Computed effective hole mass, volume per atom and band gap of crystals that contain antimony

The table below holds calculated values of effective hole mass, volume per atom and band gap for 21 crystals that contain antimony. All of them come from r2SCAN runs in GPAW 26.7.0.

| crystal | structure | hole mass (mₑ) | volume per atom (Å³) | band gap (eV) |
|---|---|---|---|---|
| Ba2AgSb | Heusler | 0.22 | 36.367 | 0.44 |
| AlB2SbP2 | P3m1 | 0.28 | 16.794 | 0.61 |
| KSnSb | P6_3mc | 0.30 | 36.544 | 0.57 |
| Al2GaIn2SbAs4 | Cm | 0.15 | 26.179 | 0.87 |
| AlGaIn2Sb4 | I-42m | 0.09 | 31.845 | 0.55 |
| Al4SbAs3 | P3m1 | 0.29 | 24.473 | 1.09 |
| KLi2Sb | Heusler | 0.27 | 23.268 | 1.87 |
| Li6BiSb | Pmmn | 0.28 | 18.311 | 0.86 |
| GaSb | wurtzite | 0.08 | 28.669 | 0.46 |
| AlGa3SbP3 | R3m | 0.21 | 22.473 | 0.90 |
| AlGa4Sb5 | Imm2 | 0.09 | 28.836 | 0.71 |
| NaSbN2 | R-3m | 1.78 | 12.418 | 2.28 |
| Li6SbAs | P4/nmm | 0.34 | 16.071 | 1.30 |
| LiLuRhSb | F-43m | 0.23 | 17.534 | 0.74 |
| Li6SbAs | P4/mmm | 0.33 | 16.059 | 1.21 |
| Al3GaSb2As2 | Amm2 | 0.19 | 25.964 | 0.82 |
| TaFeSb | half-Heusler | 0.92 | 17.290 | 1.07 |
| Li3Sb | Fm-3m | 0.31 | 17.661 | 1.10 |
| AlGa2In2SbAs4 | Cm | 0.11 | 26.124 | 0.65 |
| Al4Sb3As | I-42m | 0.22 | 27.635 | 1.43 |
| TlSbO3 | R-3 | 0.78 | 18.215 | 2.97 |

Crystals with a larger volume per atom mostly have a smaller effective hole mass. Compare KSnSb with AlGa3SbP3: KSnSb has the larger volume per atom (36.544 Å³ versus 22.473 Å³) but the larger effective hole mass (0.30 mₑ versus 0.21 mₑ).

Ba2AgSb and AlGa2In2SbAs4 also break the tendency: Ba2AgSb has the larger volume per atom (36.367 Å³ against 26.124 Å³), yet its effective hole mass is larger than that of AlGa2In2SbAs4 (0.22 mₑ against 0.11 mₑ). Compare LiLuRhSb and TaFeSb: similar volumes per atom (17.534 Å³, 17.290 Å³), clearly different effective hole masses (0.23 mₑ, 0.92 mₑ).